### Crystals that contain platinum: elastic constant C44, volume per atom and elastic constant C11

Using MACE 0.3.16 at the MACE-MPA-0 level, we obtained the elastic constant C44, volume per atom and elastic constant C11 of 9 crystals that contain platinum, as listed below. Mean atomic masses were taken from the formulas and are not results of the calculations.

\begin{tabular}{lrrrrr}
\hline
crystal & structure & C44 (GPa) & volume per atom (Å³) & C11 (GPa) & mean atomic mass (u) \\
\hline
CuPtSn2 & P-3m1 & 27 & 20.29 & 105.3 & 124.0 \\
Fe2CoPt & P-6m2 & 30 & 13.06 & 266.0 & 91.4 \\
LiCuPt2O6 & R32 & 63 & 10.52 & 261.0 & 55.7 \\
PdPt5Si5Ge & Pmm2 & 64 & 14.68 & 224.8 & 107.9 \\
Ti3NiPt2Ge3 & I-4m2 & 68 & 17.16 & 224.2 & 90.0 \\
TaAlCuPt & F-43m & 79 & 14.98 & 197.8 & 116.6 \\
PdPtRu2Si2 & P-6m2 & 80 & 13.73 & 263.4 & 93.3 \\
MnFeNi3Pt3 & P4mm & 119 & 13.41 & 300.4 & 109.0 \\
Fe4Co3Pt & P4/mmm & 124 & 12.29 & 273.9 & 74.4 \\
\hline
\end{tabular}

A higher elastic constant C11 mostly goes together with a smaller volume per atom. One departure from this trend involves MnFeNi3Pt3 and LiCuPt2O6: although the elastic constant C11 of MnFeNi3Pt3 is higher (300.4 GPa versus 261.0 GPa), its volume per atom, 13.41 Å³, is larger than that of LiCuPt2O6, 10.52 Å³. Of all entries, MnFeNi3Pt3 has the highest elastic constant C11 (300.4 GPa) and CuPtSn2 the lowest (105.3 GPa). It should be kept in mind that calculations of this kind say nothing about whether all of these crystals can be made. Several exist only on paper.